We calculated the minimum direct gaps of 9 crystals of three elements with vdW-DF-cx, using Quantum ESPRESSO, and collect the results here. Before these calculations, all structures had been relaxed with PBEsol. The mean atomic mass is included for reference and follows from the formula, not from any calculation.

```
crystal      structure  minimum direct gap (eV)  mean atomic mass (u)
Li5BrCl4          Immm                     5.70                 25.64
CaMgS2            R-3m                     3.70                 32.13
HfNiSn    half-Heusler                     1.11                118.63
KAsF6             R-3m                     5.05                 28.50
Mg2TeSe         Pmn2_1                     2.03                 63.80
Cd2TeSe         Pmn2_1                     0.32                107.85
MgPbS2            Pmmn                     1.51                 73.91
BeCd2S3           P3m1                     1.50                 55.00
Cd5SeS4             Cm                     0.81                 76.93
```

The minimum direct gap spans from 0.32 eV for Cd2TeSe to 5.70 eV for Li5BrCl4. In general, crystals with a higher mean atomic mass have a smaller minimum direct gap, although the relation is only approximate. One exception is HfNiSn, with a mean atomic mass of 118.63 u and a minimum direct gap of 1.11 eV, compared with Cd2TeSe, with a mean atomic mass of 107.85 u and a minimum direct gap of 0.32 eV. Its mean atomic mass is higher, but its minimum direct gap is larger. The mean minimum direct gap is 0.88 eV for the 3 crystals that contain cadmium and 3.18 eV for all others.